# Overview of formation energy and volume per atom for crystals that contain aluminium

I've put the formation energy and volume per atom of 13 crystals that contain aluminium into the table below. The figures come from SevenNet-0 calculations run in SevenNet. The mean atomic mass follows from the formula alone and needs no calculation of this kind.

\begin{tabular}{lrrr}
\hline
crystal & formation energy (eV/atom) & volume per atom (Å³) & mean atomic mass (u) \\
\hline
TaAl12 (Im-3) & -0.1060 & 16.89 & 38.8 \\
MnAlGe (P4/nmm) & -0.2395 & 15.06 & 51.5 \\
BaAl4 (I4/mmm) & -0.2641 & 23.89 & 49.1 \\
AlAuAsI (R3m) & -0.2770 & 28.11 & 106.4 \\
AlIn4P5 (I-4) & -0.3028 & 25.17 & 64.1 \\
TiAl (Pnma) & -0.3810 & 16.40 & 37.4 \\
Al4AsP3 (Cm) & -0.6109 & 21.46 & 34.5 \\
Al5AsP4 (I-4m2) & -0.6176 & 21.30 & 33.4 \\
Al2GaInN4 (P3m1) & -0.7622 & 12.22 & 36.8 \\
Li3AlGa2O6 (C2/m) & -2.2461 & 8.90 & 23.6 \\
ZnAl2O4 (Cmcm) & -2.4913 & 9.00 & 26.2 \\
BaTiAl2O6 (Imm2) & -2.8022 & 10.99 & 33.5 \\
BaZrAl2O6 (Imm2) & -2.9329 & 11.23 & 37.9 \\
\hline
\end{tabular}

In most cases a larger volume per atom goes with a higher mean atomic mass, although there are exceptions. There are exceptions, such as Al5AsP4 compared with BaZrAl2O6. The volume per atom is larger for Al5AsP4, at 21.30 Å³ rather than 11.23 Å³, and yet the mean atomic mass is lower, at 33.4 u rather than 37.9 u.

The volume per atom ranges from 8.90 Å³ for Li3AlGa2O6 up to 28.11 Å³ for AlAuAsI. The 4 crystals that contain oxygen have a mean volume per atom of 10.03 Å³, compared with 20.06 Å³ for the rest.